## Worked example: density of states near the Fermi level and work function of films with (010) faces

The density of states near the Fermi level and work function of 9 films with (010) faces were calculated with PW91 in GPAW 26.7.0, and the results are collected in the following table. The calculations were done on structures relaxed beforehand with a separate method, PBE.

```
crystal       crystal structure    film  DOS within 0.2 eV of the Fermi level (states/eV per atom)  work function (eV)
PtSi(010)                  Pnma   9.1 Å                                                        0.4                5.03
BaPb(010)                  Cmcm  12.9 Å                                                        0.4                2.06
TiAl2(010)                 Cmmm  12.1 Å                                                        0.5                4.26
TiIrO4(010)                Cmmm  13.0 Å                                                        0.5                6.15
TiSi2(010)                 Fddd   8.3 Å                                                        0.5                4.53
TaNbAsP(010)               Imm2   6.8 Å                                                        0.6                4.71
HfTiSi4(010)               Amm2   5.4 Å                                                        0.8                4.48
Ba2InBi(010)               Amm2   8.0 Å                                                        1.0                2.90
Ta3CN2(010)                Amm2   4.6 Å                                                        1.1                4.42
```

The work function ranges from 2.06 eV for BaPb(010) up to 6.15 eV for TiIrO4(010). Sorting the crystals by work function leaves the density of states near the Fermi level scattered, so within this table the two are not clearly related. Among the crystals, 4 contain titanium. Their mean work function is 4.86 eV, against 3.82 eV for the others. The crystals TiSi2(010) and HfTiSi4(010) have nearly the same work function, 4.53 eV and 4.48 eV, yet their density of states near the Fermi level differs clearly: 0.5 states/eV per atom against 0.8 states/eV per atom.